This table covers 10 films that contain oxygen. Their band gap and net spin moment per atom were calculated with r2SCAN using the unnamed plane-wave code.

\begin{tabular}{lrrrr}
\hline
crystal & crystal structure & film & band gap (eV) & net moment per atom (μB) \\
\hline
TiNiO3(10-11) & R-3 & 8.4 Å & 1.57 & 0.40 \\
Zn2CuAs2O8(001) & P-1 & 18.8 Å & 1.58 & 0.08 \\
TiRuO4(010) & Cmmm & 9.9 Å & 0.00 & 0.33 \\
CaVO3(100) & – & 8 Å, O at the surface & 0.00 & 0.20 \\
La2CoCuO6(11-20) & R-3 & 5.5 Å & 0.00 & 0.22 \\
Mn2As2O7(110) & C2/m & 15.7 Å & 1.37 & 0.91 \\
Nb2VWO8(010) & Cmm2 & 6.8 Å & 0.00 & 0.25 \\
Mn2ZnO6(10-11) & P-31m & 11.9 Å & 0.00 & 0.44 \\
HfVO4(010) & Cmmm & 13.2 Å & 0.00 & 0.17 \\
CoAs2O6(10-11) & P-31m & 6.1 Å & 1.53 & 0.33 \\
\hline
\end{tabular}

No clear relation between band gap and net spin moment per atom appears in this table.